**Data set: crystals of space group P3m1 and their formation energy and lattice parameter a**

Each row of the table is one of 19 crystals of space group P3m1. The columns give formation energy and lattice parameter a, calculated with optB88-vdW and the program CP2K.

```json
[
  {"crystal": "WSi3C4", "formation energy (eV/atom)": 0.019, "a (Å)": 3.10},
  {"crystal": "ZrTa3Al2C2", "formation energy (eV/atom)": -0.647, "a (Å)": 3.14},
  {"crystal": "Mo2SeS3", "formation energy (eV/atom)": -0.994, "a (Å)": 3.23},
  {"crystal": "AlWC2", "formation energy (eV/atom)": 0.126, "a (Å)": 3.31},
  {"crystal": "AlInSb2N4", "formation energy (eV/atom)": 0.091, "a (Å)": 3.40},
  {"crystal": "MoSnTeSe3", "formation energy (eV/atom)": -0.250, "a (Å)": 3.45},
  {"crystal": "NbMoTeSe3", "formation energy (eV/atom)": -0.604, "a (Å)": 3.48},
  {"crystal": "TaNbTe2Se2", "formation energy (eV/atom)": -0.582, "a (Å)": 3.61},
  {"crystal": "NbSnSe3S", "formation energy (eV/atom)": -0.471, "a (Å)": 3.64},
  {"crystal": "GeSn6C5", "formation energy (eV/atom)": 0.875, "a (Å)": 3.71},
  {"crystal": "Si3Ge5Sn3C", "formation energy (eV/atom)": 0.280, "a (Å)": 4.06},
  {"crystal": "In4TeSeS2", "formation energy (eV/atom)": -0.538, "a (Å)": 4.11},
  {"crystal": "AlGa5SbAs5", "formation energy (eV/atom)": -0.318, "a (Å)": 4.13},
  {"crystal": "ZnCdAsCl", "formation energy (eV/atom)": -0.534, "a (Å)": 4.23},
  {"crystal": "GaIn5SbAs5", "formation energy (eV/atom)": -0.205, "a (Å)": 4.40},
  {"crystal": "MgZn3Te4", "formation energy (eV/atom)": -0.570, "a (Å)": 4.44},
  {"crystal": "Zn3CdTe4", "formation energy (eV/atom)": -0.444, "a (Å)": 4.45},
  {"crystal": "AlInBiAs", "formation energy (eV/atom)": -0.138, "a (Å)": 4.47},
  {"crystal": "GaIn2Sb2As", "formation energy (eV/atom)": -0.137, "a (Å)": 4.52}
]
```

- Of all the crystals, GeSn6C5 has the highest formation energy, with 0.875 eV/atom. At the other end stands Mo2SeS3, with -0.994 eV/atom.
- We look for a trend between the formation energy and the lattice parameter a. This table shows none.
- Of the crystals in the table, 5 contain carbon. Their average formation energy is 0.131 eV/atom. For the remaining crystals the average is -0.407 eV/atom.